Here are 9 crystals that contain nickel together with their mean nearest-neighbour distance, longitudinal speed of sound, formation energy and Young's modulus. These values are calculated, not measured: the method is HSE06, and the program is the unnamed code.

| crystal | structure | mean nearest-neighbour distance (Å) | longitudinal speed of sound (km/s) | formation energy (eV/atom) | Young's modulus (GPa) |
|---|---|---|---|---|---|
| Ti4Ni3PtGe4 | P-43m | 2.45 | 6.1 | -0.82 | 221.1 |
| SrNiF6 | R-3m | 1.88 | 4.4 | -2.58 | 56.9 |
| InNi4Ge3 | Im-3m | 2.58 | 4.3 | -0.07 | 52.4 |
| NiSiGe | P4/mmm | 2.37 | 5.5 | -0.25 | 113.0 |
| VNi2 | Immm | 2.49 | 6.5 | -0.14 | 240.3 |
| NbNi2Rh | P4/mmm | 2.59 | 6.3 | -0.39 | 312.5 |
| Sr2NiCuP2 | P-6m2 | 2.59 | 5.2 | -0.90 | 107.6 |
| NiSi2 | fluorite | 2.33 | 6.9 | -0.35 | 143.2 |
| In2Ni | P4/mmm | 2.67 | 4.2 | -0.16 | 104.6 |

If we sort by Young's modulus, NbNi2Rh comes out on top with 312.5 GPa and InNi4Ge3 ends up last with 52.4 GPa. There is a clear tendency here: where the Young's modulus is higher, the longitudinal speed of sound is usually higher too. Compare NbNi2Rh and NiSi2. NbNi2Rh has the higher Young's modulus, 312.5 GPa against 143.2 GPa. But its longitudinal speed of sound, 6.3 km/s, is lower than the 6.9 km/s of NiSi2.